**Outward shift of the neighbours, defect formation energy and maximum shift of a host atom of point defects in crystals that contain oxygen**

Below are 19 point defects in crystals that contain oxygen. Their outward shift of the neighbours, defect formation energy and maximum shift of a host atom were calculated with SevenNet-l3i5. The program was SevenNet 0.13.0.

| crystal | crystal structure | defect | mean outward shift of neighbours (Å) | defect formation energy (eV) | max. shift of a host atom (Å) |
|---|---|---|---|---|---|
| MgZn5O6 | C222 | O vacancy (next to 4 Zn), cell of 23 atoms | -0.20 | 4.1 | 0.228 |
| ZnAl2O4 | spinel | O vacancy, cell of 27 atoms | -0.15 | 6.2 | 0.609 |
| ScGa2InO6 | R3 | Ga-on-In antisite, cell of 40 atoms | -0.12 | -0.4 | 0.157 |
| HfSiGe2O8 | Cmmm | O vacancy (next to 1 Ge, 1 Hf and 1 Si), cell of 23 atoms | -0.07 | 4.5 | 0.606 |
| Mg3ZnO4 | Cmmm | O vacancy (next to 4 Mg and 2 Zn), −1% biaxial strain in the (001) plane, cell of 31 atoms | -0.06 | 5.6 | 0.275 |
| MgAlInO4 | R3m | O vacancy (next to 1 Al and 3 Mg), cell of 27 atoms | -0.04 | 6.7 | 0.146 |
| Hf3SnO8 | Immm | O vacancy (site 1 of 3), cell of 23 atoms | 0.00 | 4.6 | 0.661 |
| Y2TaNbO8 | C2 | O vacancy (site 2 of 4), cell of 23 atoms | 0.01 | 6.3 | 0.163 |
| MgZnO2 | R3m | Zn-on-Mg antisite, +3% biaxial strain in the (0001) plane, cell of 28 atoms | 0.01 | 2.3 | 0.019 |
| BaZrO3 | cubic perovskite | O vacancy, cell of 34 atoms | 0.05 | 6.2 | 0.124 |
| Ga3PO7 | R3m | O vacancy (3-fold site), cell of 32 atoms | 0.06 | 4.6 | 0.722 |
| Sn3PbO8 | Cmmm | Sn vacancy (site 1 of 2), cell of 23 atoms | 0.07 | 11.4 | 0.124 |
| Zr2HfTiO8 | C222 | O vacancy (next to 1 Hf, 1 Ti and 1 Zr), cell of 35 atoms | 0.11 | 5.6 | 0.156 |
| In2Ag3BiO6 | C2/m | Ag vacancy (site 2 of 2), cell of 35 atoms | 0.11 | 0.3 | 0.132 |
| Mg2ZnO3 | C2/m | Mg vacancy (site 1 of 2), cell of 23 atoms | 0.13 | 7.3 | 0.142 |
| Ba2LaNbO6 | I4/m | O vacancy (4-fold site), cell of 39 atoms | 0.13 | 5.1 | 0.503 |
| ZnGaTlO4 | R3m | Tl-on-Ga antisite, cell of 28 atoms | 0.19 | 3.5 | 0.203 |
| HfTi3O8 | Cmmm | O vacancy (site 2 of 3), cell of 23 atoms | 0.31 | 4.8 | 0.417 |
| Ba2TaBiO6 | R-3 | Ba vacancy, cell of 39 atoms | 0.37 | 5.9 | 0.368 |

In this table the outward shift of the neighbours and the defect formation energy show no clear relation. The largest outward shift of the neighbours in the table belongs to the Ba vacancy in Ba2TaBiO6, at 0.37 Å. The smallest belongs to the O vacancy in MgZn5O6, at -0.20 Å.